### Survey of change in volume per atom and distance to the site's neighbours across germanium-doped crystals that contain phosphorus

The 8 germanium-doped crystals that contain phosphorus considered here were each calculated with PBE, using Quantum ESPRESSO 7.5, and their change in volume per atom and distance to the site's neighbours are collected in the table.

```
crystal	crystal structure	defect	change in volume (%)	mean distance to neighbours (Å)
AlIn2P3	P3m1	Ge-doped, cell of 24 atoms	1.086	2.574
InBP2	P-4m2	Ge-doped, cell of 32 atoms	4.241	2.503
In2AsP	R3m	Ge-doped, cell of 28 atoms	-0.787	2.490
GaP	zinc blende	Ge-doped, cell of 32 atoms	0.901	2.431
Al2PN	Cm	Ge-doped, −2.25% biaxial strain in the (10-10) plane, cell of 32 atoms	0.871	2.351
AlGaPN	R3m	Ge-doped, cell of 28 atoms	1.022	1.930
B3PN2	Cm	Ge-doped, cell of 36 atoms	4.327	1.841
NbPO5	P4/nmm	Ge-doped, cell of 28 atoms	1.909	1.744
```

No clear relation between distance to the site's neighbours and change in volume per atom is apparent in this table. Ge-doped InBP2 and Ge-doped In2AsP have nearly the same distance to the site's neighbours (2.503 Å and 2.490 Å), yet their change in volume per atom values differ clearly, at 4.241 % against -0.787 %. The change in volume per atom ranges from -0.787 % for Ge-doped In2AsP to 4.327 % for Ge-doped B3PN2.